# Calculated density of states near the Fermi level and work function for films that contain titanium

Calculated data: density of states near the Fermi level and work function of 8 films that contain titanium. Method: AM05. Program: SIESTA 5.4.2. Geometries were not relaxed here. They were taken from a relaxation with PBE.

\begin{tabular}{lrrrr}
\hline
crystal & crystal structure & film & DOS within 0.2 eV of the Fermi level (states/eV per atom) & work function (eV) \\
\hline
Ti3Al10Ru2(100) & – & 11 Å, Ru at the surface & 0.716 & 4.048 \\
TiSi(010) & Cmmm & 10.5 Å & 0.701 & 3.352 \\
TiSiGe(110) & F222 & 8.5 Å & 0.568 & 3.762 \\
Ti2CN(10-10) & P-3m1 & 10.4 Å & 0.558 & 2.397 \\
ZrTiSi2(100) & Pmn2\_1 & 5.6 Å & 0.535 & 3.620 \\
HfTiSi2Ge2(110) & F222 & 8.7 Å & 0.533 & 3.738 \\
Ti2SiC(100) & P2\_1/m & 4.7 Å & 0.527 & 4.193 \\
TiN(001) & rock salt & 4.3 Å & 0.480 & 2.420 \\
\hline
\end{tabular}

The density of states near the Fermi level does not follow the work function in any clear way in these data.